Calculated minimum direct gap, electron affinity and ionisation energy of films with (110) faces

Listed below are 9 films with (110) faces with their minimum direct gap, electron affinity and ionisation energy. These are calculated values, obtained with PBE in VASP 6.6.1. The calculations used crystal structures that had previously been relaxed with PBEsol.

| crystal | crystal structure | film | minimum direct gap (eV) | electron affinity (eV) | ionisation energy (eV) |
|---|---|---|---|---|---|
| BaSrBiCl(110) | P4/mmm | 13.2 Å | 0.28 | 2.95 | 3.23 |
| InSb(110) | zinc blende | 11.5 Å | 0.63 | 3.90 | 4.49 |
| CaHF(110) | half-Heusler | 7.6 Å | 4.20 | 0.98 | 4.92 |
| ZnTe(110) | zinc blende | 8.6 Å | 1.90 | 3.24 | 5.14 |
| GaIn2N3(110) | – | 11 Å, Ga at the surface | 0.41 | 5.09 | 5.50 |
| ZnS(110) | zinc blende | 13.3 Å | 2.42 | 3.59 | 6.01 |
| SrF2(110) | fluorite | 10.2 Å | 5.49 | 0.93 | 6.42 |
| Li3Al3Br2F10(110) | – | 9 Å, Br at the surface | 4.64 | 2.71 | 7.34 |
| HfSiO4(110) | I4_1/amd | 9.3 Å | 4.51 | 3.37 | 7.88 |

The minimum direct gap and the ionisation energy tend to rise together: crystals with a larger minimum direct gap mostly show a higher ionisation energy. An exception can be seen in CaHF(110), whose minimum direct gap (4.20 eV) is larger than that of GaIn2N3(110) (0.41 eV), while its ionisation energy (4.92 eV) is lower than that of GaIn2N3(110) (5.50 eV). The tendency does not hold for SrF2(110) and HfSiO4(110) either. Of these two, SrF2(110) has the larger minimum direct gap (5.49 eV versus 4.51 eV), and yet its ionisation energy of 6.42 eV is lower than that of HfSiO4(110), which is 7.88 eV. Of the crystals in the table, 3 contain fluorine. Their mean minimum direct gap is 4.78 eV, while that of the others is 1.69 eV. The largest minimum direct gap belongs to SrF2(110) (5.49 eV), and the smallest minimum direct gap to BaSrBiCl(110) (0.28 eV).